**Table of calculated shear modulus, transverse speed of sound and minimum optical phonon frequency: crystals of space group P-6m2**

This table gives calculated values, not measured ones: the shear modulus, transverse speed of sound and minimum optical phonon frequency of 8 crystals of space group P-6m2, obtained with MACE-MPA-0 in MACE.

| crystal | shear modulus (GPa) | transverse speed of sound (km/s) | min. optical phonon at Γ (cm⁻¹) |
|---|---|---|---|
| TaVBe2C2 | 215 | 4.910 | 184.45 |
| Ti4CrAlN2 | 92 | 4.375 | 85.19 |
| Nb2AsP | 112 | 3.884 | 151.64 |
| Nb2VCN2 | 104 | 3.767 | 101.74 |
| ZrHf7N8 | 148 | 3.401 | 45.96 |
| Y5GaN6 | 49 | 3.113 | 87.36 |
| HfTaNi6 | 88 | 2.741 | 84.93 |
| PtIr9 | 135 | 2.483 | 27.54 |

- Ranking the crystals by minimum optical phonon frequency and by transverse speed of sound gives broadly similar orders, with a higher minimum optical phonon frequency usually meaning a higher transverse speed of sound.
- The tendency does not hold between Nb2VCN2 and Ti4CrAlN2: the minimum optical phonon frequency is 101.74 cm⁻¹ for Nb2VCN2 and 85.19 cm⁻¹ for Ti4CrAlN2, but the transverse speed of sound is 3.767 km/s for Nb2VCN2 and 4.375 km/s for Ti4CrAlN2, so Nb2VCN2 has the lower transverse speed of sound.
- Ti4CrAlN2 and HfTaNi6 have nearly the same minimum optical phonon frequency (85.19 cm⁻¹ and 84.93 cm⁻¹) but clearly different values of the transverse speed of sound (4.375 km/s and 2.741 km/s).